## Volume per atom and minimum direct gap calculated for crystals of three elements

A table of 13 crystals of three elements is given below, with the volume per atom and minimum direct gap of each. These quantities were computed with MS2, and VASP was used for the calculations.

```
crystal,structure,volume per atom (Å³),minimum direct gap (eV)
LiNbO3,R3c,10.71,3.633
TiSiO4,P2/c,9.94,3.102
HfTiO4,P-42_1m,11.40,2.759
HfPbO3,P4mm,13.97,2.711
SrTiO3,cubic perovskite,12.01,2.611
CsPbI3,Cmcm,46.38,2.602
CaMg2N2,P-3m1,13.03,2.410
WSnO5,Cc,11.96,1.681
ZnCdTe2,P-4m2,31.20,1.167
Mg2CdN2,P-3m1,12.59,0.978
Ca3BN3,P4/mmm,14.70,0.488
Ga2SbP,P-4m2,24.05,0.411
Pb2TeSe,Pm,31.00,0.402
```

For CsPbI3, the volume per atom is largest in the table, at 46.38 Å³. For TiSiO4, it is smallest, at 9.94 Å³. In general, the volume per atom tends to be smaller where the minimum direct gap is larger. This is a tendency, not a strict rule. Not all crystals follow the trend, as HfPbO3 and WSnO5 show. The minimum direct gap is larger for HfPbO3 (2.711 eV versus 1.681 eV), but the volume per atom of HfPbO3, 13.97 Å³, is larger than that of WSnO5, 11.96 Å³. A further exception is found for CsPbI3 and Mg2CdN2. The larger minimum direct gap is held by CsPbI3 (2.602 eV against 0.978 eV), yet its volume per atom is larger: 46.38 Å³ compared with 12.59 Å³ for Mg2CdN2. The 3 crystals that contain lead have a mean volume per atom of 30.45 Å³. For the others, a mean of 15.16 Å³ is found.